## The mean nearest-neighbour distance and density of crystals that contain selenium

Below are calculated mean nearest-neighbour distance and density for 15 crystals that contain selenium. The calculations used PET-OMAD-S and ran in UPET. No calculation went into the mean atomic mass. The formula determines it.

| crystal | structure | mean nearest-neighbour distance (Å) | density (g/cm³) | mean atomic mass (u) |
|---|---|---|---|---|
| Ni3Se2 | R32 | 2.34 | 7.65 | 66.8 |
| Zn4TeSeS2 | Pm | 2.37 | 5.00 | 66.5 |
| NbAu3Se3S | R3m | 2.44 | 7.37 | 119.1 |
| ZnHg3Se2S2 | Pmm2 | 2.47 | 7.31 | 111.2 |
| TiSe | Pnma | 2.51 | 6.26 | 63.4 |
| Cd3SeS2 | P3m1 | 2.54 | 5.14 | 80.1 |
| Mg6SeS5 | P-62m | 2.58 | 2.96 | 32.1 |
| SrTi2SnSe6 | P4/mmm | 2.66 | 5.37 | 77.6 |
| Hg5Te2Se2S | R3m | 2.67 | 7.92 | 144.8 |
| Cd2TeSe | Cm | 2.69 | 5.76 | 107.8 |
| GaGe2Sb3Te4Se4 | Cm | 2.70 | 6.10 | 100.5 |
| Hg3Te2Se | P3m1 | 2.74 | 7.92 | 156.0 |
| Sn4TeSe3 | Pm-3m | 3.03 | 6.29 | 104.9 |
| Pb3TeSe2 | Immm | 3.06 | 8.33 | 151.2 |
| Cs3KNa4Se4 | P-43m | 3.26 | 3.17 | 70.5 |

Pb3TeSe2 has the highest density in the table, at 8.33 g/cm³. Mg6SeS5 has the lowest, at 2.96 g/cm³. Sort the crystals by mean atomic mass, and the density mostly climbs along with it. The tendency does not hold for Cd2TeSe and Ni3Se2. With 107.8 u against 66.8 u, Cd2TeSe has the higher mean atomic mass, but with 5.76 g/cm³ against 7.65 g/cm³, its density is lower. In Cd2TeSe, the atoms are heavier than in Ni3Se2. On that basis alone, Cd2TeSe would be the denser material. But its atoms spread out over 31.083 Å³ each, against 14.492 Å³ in Ni3Se2. So Cd2TeSe is less dense. By mean atomic mass, Ni3Se2 and Zn4TeSeS2 are almost twins, at 66.8 u and 66.5 u. By density they are not. It is 7.65 g/cm³ for Ni3Se2 and 5.00 g/cm³ for Zn4TeSeS2.